We report the minimum direct gap, ionisation energy and electron affinity of 13 films with (010) faces, calculated at the LDA level with SIESTA.

| crystal | crystal structure | film | minimum direct gap (eV) | ionisation energy (eV) | electron affinity (eV) |
|---|---|---|---|---|---|
| ZrO2(010) | – | 8 Å, Zr at the surface | 2.418 | 3.8 | 1.38 |
| K2PdO2(010) | Immm | 10.5 Å | 0.582 | 2.1 | 1.60 |
| Zr2HfO6(010) | – | 8 Å, Hf at the surface | 2.322 | 4.0 | 1.69 |
| Zr2TiO6(010) | – | 8 Å, Ti at the surface | 2.368 | 5.1 | 2.77 |
| Mg4CdO5(010) | Immm | 8.6 Å | 2.344 | 5.1 | 2.82 |
| MgZn2S3(010) | Cc | 5.7 Å | 2.854 | 6.0 | 3.14 |
| Zr3Si3H2N6F4(010) | – | 7 Å, H at the surface | 2.531 | 5.7 | 3.25 |
| LiGaO2(010) | Pna2_1 | 9.6 Å | 2.852 | 6.8 | 3.94 |
| Ga3AsP2(010) | Imm2 | 11.7 Å | 1.563 | 5.2 | 4.37 |
| Pb2TeSe(010) | – | 8 Å, Se at the surface | 0.466 | 5.1 | 4.59 |
| SrW2O6(010) | C2/m | 13.2 Å | 1.386 | 6.0 | 4.73 |
| TaVO5(010) | P2_1/m | 7.4 Å | 1.707 | 6.8 | 5.15 |
| Cd2SnO4(010) | Pbam | 14.9 Å | 0.643 | 6.1 | 5.50 |

As a general tendency, the electron affinity is larger in crystals whose ionisation energy is higher. MgZn2S3(010) and Pb2TeSe(010) go against this trend: MgZn2S3(010) has the higher ionisation energy of the two (6.0 eV against 5.1 eV), yet its electron affinity is smaller (3.14 eV against 4.59 eV). We see the same departure for LiGaO2(010) compared with SrW2O6(010). The ionisation energy is higher for LiGaO2(010) (6.8 eV against 6.0 eV), yet the electron affinity is smaller for LiGaO2(010) (3.94 eV against 4.73 eV).